### Calculated change in volume per atom and distance to the site's neighbours of point defects in crystals that contain arsenic

Here we look at 7 point defects in crystals that contain arsenic. Their change in volume per atom and distance to the site's neighbours, as listed below, are results of calculations with PBE+D4, performed in CP2K 2026.2.

| crystal | crystal structure | defect | change in volume (%) | mean distance to neighbours (Å) |
|---|---|---|---|---|
| Ga2InAsP2 | P3m1 | N-doped, cell of 24 atoms | −3.82 | 2.11 |
| Al4BSbAs4 | Cm | 25% Zn | −1.33 | 2.46 |
| Ga2In2SbAs3 | Pm | Zn-doped, cell of 32 atoms | −1.87 | 2.52 |
| Al4Ga2Sb3As3 | Cm | 11.1% Se | −0.60 | 2.57 |
| Al2In3As5 | Cm | Te-doped, cell of 30 atoms | 2.61 | 2.84 |
| Mg2AsH | P4/mmm | Se-doped, cell of 32 atoms | 0.67 | 2.86 |
| InAs | Imm2 | Bi-doped, +3% biaxial strain in the (110) plane, cell of 32 atoms | 0.95 | 2.89 |

There is a general tendency for the change in volume per atom to be larger where the distance to the site's neighbours is larger. The trend does not hold for Zn-doped Ga2In2SbAs3 and Al4BSbAs4 with 25% Zn. Although the distance to the site's neighbours of Zn-doped Ga2In2SbAs3 is larger (2.52 Å compared with 2.46 Å), its change in volume per atom of −1.87 % is smaller than the −1.33 % of Al4BSbAs4 with 25% Zn. Of the crystals in the table, Te-doped Al2In3As5 has the largest change in volume per atom, 2.61 %, and N-doped Ga2InAsP2 has the smallest, −3.82 %. Averaged over the 3 crystals that contain gallium, the change in volume per atom comes to −2.10 %, compared with 0.72 % for the others.